Here we look at 17 films with (0001) faces. For each one, the surface energy, mean nearest-neighbour distance and work function were calculated with PBEsol, using VASP.

| crystal | crystal structure | film | surface energy (J/m²) | mean nearest-neighbour distance (Å) | work function (eV) |
|---|---|---|---|---|---|
| La(0001) | P6_3/mmc | 14.7 Å | 0.8 | 3.5383 | 3.266 |
| Pr(0001) | hcp | 5.6 Å | 1.0 | 3.1062 | 3.462 |
| Ti(0001) | P6/mmm | 15.8 Å | 2.7 | 2.6661 | 3.742 |
| Mg3Ag(0001) | P6_3/mmc | 12.2 Å | 0.8 | 2.9427 | 3.950 |
| LaAu3(0001) | P6_3/mmc | 4.7 Å | 1.1 | 2.9831 | 4.138 |
| NbSi2(0001) | P6_222 | 6.6 Å | 2.5 | 2.5800 | 4.138 |
| Sb(0001) | R-3m | 18.4 Å | 0.3 | 2.9256 | 4.318 |
| Zr(0001) | hcp | 15.4 Å | 1.8 | 3.0727 | 4.325 |
| TlMo3Se3(0001) | P6_3/m | 8.9 Å | 1.1 | 2.6551 | 4.421 |
| Te(0001) | P3_121 | 10.0 Å | 0.5 | 2.8009 | 4.457 |
| InC(0001) | P6_3/mmc | 7.5 Å | 0.6 | 2.2161 | 4.506 |
| Fe3Sn(0001) | P6_3/mmc | 8.5 Å | 1.7 | 2.4973 | 4.636 |
| Cu(0001) | hcp | 6.2 Å | 1.6 | 2.5048 | 4.853 |
| Co(0001) | P6_3/mmc | 4.0 Å | 2.4 | 2.3569 | 5.111 |
| Co2Ni(0001) | CdI2 type | 6.0 Å | 2.7 | 2.4331 | 5.266 |
| NiSi2(0001) | CdI2 type | 10.6 Å | 1.8 | 2.3695 | 5.423 |
| Au(0001) | P6_3/mmc | 4.8 Å | 1.0 | 2.8661 | 5.532 |

As a rule, crystals with a larger work function have a smaller mean nearest-neighbour distance, though there are exceptions. Compare Au(0001) with InC(0001). Although Au(0001) has the larger work function of the two (5.532 eV and 4.506 eV), its mean nearest-neighbour distance of 2.8661 Å is larger than the 2.2161 Å of InC(0001).